## Calculated gap between filled and empty levels and maximum atomic spin moment of point defects in crystals that contain manganese

Below are 9 point defects in crystals that contain manganese. Their gap between filled and empty levels and maximum atomic spin moment were calculated with LDA. The program was CP2K. Structure relaxation was done separately, with r2SCAN.

| crystal | crystal structure | defect | gap between filled and empty levels (eV) | max. spin moment of an atom (μB) |
|---|---|---|---|---|
| MnSbSe2I | C2/m | Mn-on-Sb antisite, cell of 30 atoms | 0.00 | 4.74 |
| MnGa2Se4 | I-4 | 10% Ge | 0.27 | 4.64 |
| MnGa2S4 | I-4 | Pb-doped, cell of 35 atoms | 0.43 | 4.63 |
| MnCd3Te4 | Pmm2 | Sb-doped, cell of 32 atoms | 0.00 | 4.62 |
| MnBi2Se4 | C2/m | Pb-doped, cell of 28 atoms | 0.00 | 4.57 |
| Cs2MnTe2 | Ibam | H interstitial, cell of 31 atoms | 1.28 | 4.54 |
| MgMnCr4Se8 | F-43m | Cd-doped, cell of 28 atoms | 0.00 | 4.51 |
| MnS | R-3m | H interstitial, cell of 29 atoms | 0.69 | 4.48 |
| MnHO2 | P2_1/c | Cl-doped, cell of 32 atoms | 0.00 | 4.43 |

There is no clear link between the maximum atomic spin moment and the gap between filled and empty levels in this set. The Mn-on-Sb antisite in MnSbSe2I has the largest maximum atomic spin moment, with 4.74 μB. Cl-doped MnHO2 has the smallest, with 4.43 μB.